## Electron affinity and minimum direct gap across a set of films with (11-20) faces that contain sulfur

The table lists the electron affinity and minimum direct gap of 9 films with (11-20) faces that contain sulfur, all calculated with PBEsol in VASP 6.6.1.

```
crystal	crystal structure	film	electron affinity (eV)	minimum direct gap (eV)
CdHgTeS(11-20)	–	9 Å, S at the surface	4.877	0.6
Hg2TeS(11-20)	P3m1	8.8 Å	4.474	0.9
Hg2SeS(11-20)	P3m1	8.5 Å	4.710	0.9
K3Na2Bi5S10(11-20)	–	10 Å, Na at the surface	3.708	1.1
CdHgSeS(11-20)	–	8 Å, Se at the surface	4.419	1.3
ZnCd3Se2S2(11-20)	R3m	8.2 Å	4.248	1.6
Be2CdHgS4(11-20)	P3m1	5.6 Å	3.939	2.1
Mg3TeSeS(11-20)	P3m1	10.6 Å	3.451	2.1
Mg2TeS(11-20)	P3m1	10.7 Å	3.293	2.4
```

Among these crystals, Mg2TeS(11-20) has the largest minimum direct gap, at 2.4 eV, while CdHgTeS(11-20) has the smallest, at 0.6 eV. Taken over the whole table, a smaller minimum direct gap is mostly found together with a larger electron affinity. Compare ZnCd3Se2S2(11-20) and K3Na2Bi5S10(11-20). Although the electron affinity of ZnCd3Se2S2(11-20) is larger (4.248 eV against 3.708 eV), its minimum direct gap (1.6 eV) is larger than the 1.1 eV of K3Na2Bi5S10(11-20).